### Crystals of space group R-3c and their lattice parameter c and mean nearest-neighbour distance

Here we have 10 crystals of space group R-3c, and for each one the table lists the lattice parameter c and mean nearest-neighbour distance, which we calculated with rigid-ion Morse in LAMMPS.

| crystal | c (Å) | mean nearest-neighbour distance (Å) |
|---|---|---|
| Ca3TiCoO6 | 10.68 | 2.0674 |
| Sr4ZrO6 | 12.30 | 2.2801 |
| ScAlO3 | 12.81 | 1.9363 |
| Al2O3 | 13.01 | 1.8163 |
| MgTiO3 | 13.38 | 1.9630 |
| Fe2O3 | 13.42 | 1.9099 |
| Cr2O3 | 13.60 | 1.9436 |
| SrSnO3 | 14.05 | 2.1652 |
| BaSnO3 | 14.29 | 2.2335 |
| Gd2O3 | 15.60 | 2.2677 |

Knowing the mean nearest-neighbour distance of a crystal in this table doesn't really tell you much about its lattice parameter c.